Computed density of states near the Fermi level, distance to the site's neighbours and substitution energy of selected hafnium-doped crystals

The density of states near the Fermi level, distance to the site's neighbours and substitution energy of 8 hafnium-doped crystals were computed with VASP, using PBEsol, and are shown in the following table.

| crystal | crystal structure | defect | DOS within 0.4 eV of the Fermi level (states/eV per atom) | mean distance to neighbours (Å) | substitution energy (eV) |
|---|---|---|---|---|---|
| Ta2NbN3 | P-6 | Hf-doped, cell of 36 atoms | 0.10 | 2.08 | −0.9 |
| Ti3CN2 | P-3m1 | Hf-doped, cell of 24 atoms | 0.36 | 2.19 | 0.2 |
| TaNb2N3 | Amm2 | Hf-doped, cell of 30 atoms | 0.23 | 2.24 | −0.4 |
| ZrTaC2 | P-3m1 | Hf-doped, cell of 36 atoms | 0.25 | 2.29 | −0.2 |
| TiMo | CsCl type | Hf-doped, cell of 32 atoms | 1.45 | 2.77 | 0.3 |
| TiAl2 | I4_1/amd | Hf-doped, cell of 24 atoms | 0.44 | 2.85 | 0.1 |
| ZrAg | R-3m | Hf-doped, cell of 32 atoms | 0.91 | 3.00 | 0.1 |
| InSb | Cmcm | Hf-doped, cell of 24 atoms | 0.39 | 3.10 | −0.2 |

The highest substitution energy in the table belongs to Hf-doped TiMo, at 0.3 eV. The lowest belongs to Hf-doped Ta2NbN3, at −0.9 eV. There is a tendency for the density of states near the Fermi level to be higher when the substitution energy is higher. The tendency does not hold for Hf-doped Ti3CN2 and Hf-doped TiAl2. With 0.2 eV against 0.1 eV, Hf-doped Ti3CN2 has the higher substitution energy, but with 0.36 states/eV per atom against 0.44 states/eV per atom, its density of states near the Fermi level is lower. If we separate the 3 crystals that contain tantalum from the rest, their mean substitution energy is −0.5 eV, against 0.1 eV for the rest.

The defect energies refer to neutral defects, with atoms exchanged with the pure elements.